### Computed maximum gap near the Fermi level, maximum shift of a host atom and defect formation energy for point defects in crystals that contain lead

Listed below are 7 point defects in crystals that contain lead with their maximum gap near the Fermi level, maximum shift of a host atom and defect formation energy, all calculated with PBEsol using VASP.

```
crystal    crystal structure                                               defect  max. gap near the Fermi level (eV)  max. shift of a host atom (Å)  defect formation energy (eV)
PbHBrO                  Pnma                         Pb vacancy, cell of 31 atoms                               2.800                            0.9                         4.393
Pb2TeO5                 C2/c                  Te-on-Pb antisite, cell of 32 atoms                               0.938                            0.5                         2.138
BaPbO3                  Imma                    Li interstitial, cell of 31 atoms                               0.274                            0.4                        -1.443
PbTe               rock salt                    Pb interstitial, cell of 33 atoms                               0.434                            0.3                         3.395
PbF2                    Pnma            F vacancy (3-fold site), cell of 23 atoms                               2.694                            0.2                         1.445
SnPb4TeS4                 Cm           Pb vacancy (site 1 of 4), cell of 29 atoms                               0.422                            0.2                         1.576
NbAlPb2O6             P4/mmm  O vacancy (next to 1 Al and 1 Nb), cell of 29 atoms                               1.079                            0.1                         5.201
```

The table shows no clear relation between the maximum shift of a host atom and the maximum gap near the Fermi level.